Calculated lattice parameter a and formation energy for crystals of space group P3m1 that contain carbon

We calculated lattice parameter a and formation energy for 8 crystals of space group P3m1 that contain carbon with PBEsol in VASP, and the results are collected in the table below.

```
crystal     a (Å)  formation energy (eV/atom)
Zr2MoCN2   3.1930                      -1.212
HfNbSi2C4  3.2664                       0.054
ZrSiSnC    3.2430                       0.284
Si7PbC8    3.1516                       0.062
Ti2NbP2C   3.2885                      -0.928
TaSi5SnC5  3.1321                       0.181
Nb3VC2     3.0739                      -0.463
ZrNbC2     3.7022                      -0.227
```

There is no obvious pattern connecting lattice parameter a with formation energy in the table. The lattice parameter a is largest for ZrNbC2, at 3.7022 Å, and smallest for Nb3VC2, at 3.0739 Å. Although HfNbSi2C4 and Ti2NbP2C nearly match in lattice parameter a, at 3.2664 Å and 3.2885 Å, they are well apart in formation energy, at 0.054 eV/atom and -0.928 eV/atom. Crystals that contain zirconium (3 of them) average 3.3794 Å in lattice parameter a, compared with 3.1825 Å for the remainder.